## Crystals of space group P6_3/mmc: computed basal-plane thermal expansion coefficient at 300 K, mean nearest-neighbour distance and bulk modulus

The calculations covered 12 crystals of space group P6_3/mmc. They were done in VASP with PBEsol. The table records the basal-plane thermal expansion coefficient at 300 K, mean nearest-neighbour distance and bulk modulus for each.

```
crystal  basal-plane thermal expansion coefficient at 300 K (×10⁻⁶/K)  mean nearest-neighbour distance (Å)  bulk modulus (GPa)
Li3P                                                            23.56                                2.458                  42
InCuO2                                                           4.51                                1.915                 135
KLiTe                                                           21.56                                3.021                  20
BaLiSb                                                          21.57                                3.078                  33
BaLiAs                                                          19.61                                2.908                  39
KAuTe                                                            9.07                                3.008                  32
SrLiP                                                           18.79                                2.737                  48
Rh                                                               7.37                                2.673                 296
NaNbSe2                                                          9.31                                2.684                  68
NaNbS2                                                           8.18                                2.559                  83
K3Sb                                                            31.11                                3.510                  13
BaAgAs                                                          13.52                                2.906                  52
```

Rh had the highest bulk modulus in the table, 296 GPa. K3Sb had the lowest, 13 GPa. Bulk modulus and mean nearest-neighbour distance tended to move in opposite directions. A higher bulk modulus usually came with a smaller mean nearest-neighbour distance. The tendency failed for NaNbSe2 and Li3P. NaNbSe2 had a higher bulk modulus (68 GPa against 42 GPa). But its mean nearest-neighbour distance of 2.684 Å was larger than the 2.458 Å of Li3P.